## Distance to the site's neighbours, density of states near the Fermi level and change in volume per atom of point defects in crystals that contain phosphorus

The table below gives the distance to the site's neighbours, density of states near the Fermi level and change in volume per atom of 9 point defects in crystals that contain phosphorus, calculated with PBEsol in the unnamed plane-wave code.

```
crystal	crystal structure	defect	mean distance to neighbours (Å)	DOS within 0.4 eV of the Fermi level (states/eV per atom)	change in volume (%)
InP	rock salt	25% Fe	2.685	0.68	-4.892
Al2BiP	R-3m	5.56% Hf, −1.2% biaxial strain in the (0001) plane	2.558	0.42	-0.207
Ti2SbP	P6_3/mmc	25% Cd	2.966	0.58	0.523
TaNbP2	Cm	5.56% Ge	2.576	0.24	0.577
Hf4BiAsP2	P-6m2	Y-doped, cell of 32 atoms	2.645	0.36	1.298
MoP2	Cmc2_1	Ag-doped, cell of 36 atoms	2.579	0.23	1.429
BaZn2P2	I4/mmm	25% Ga	2.453	0.23	1.436
MoP	WC type	Cd-doped, cell of 36 atoms	2.565	0.38	1.751
Sn3P2N2	P2_1/m	Se-doped, cell of 28 atoms	2.812	0.13	1.963
```

The largest change in volume per atom in the table belongs to Se-doped Sn3P2N2 (1.963 %). The smallest change in volume per atom belongs to InP with 25% Fe (−4.892 %). The change in volume per atom and the density of states near the Fermi level broadly move in opposite directions: entries whose change in volume per atom is larger mostly have a density of states near the Fermi level that is lower. An exception is Cd-doped MoP compared with TaNbP2 with 5.56% Ge: although the change in volume per atom of Cd-doped MoP is larger (1.751 % against 0.577 %), its density of states near the Fermi level is higher (0.38 states/eV per atom against 0.24 states/eV per atom).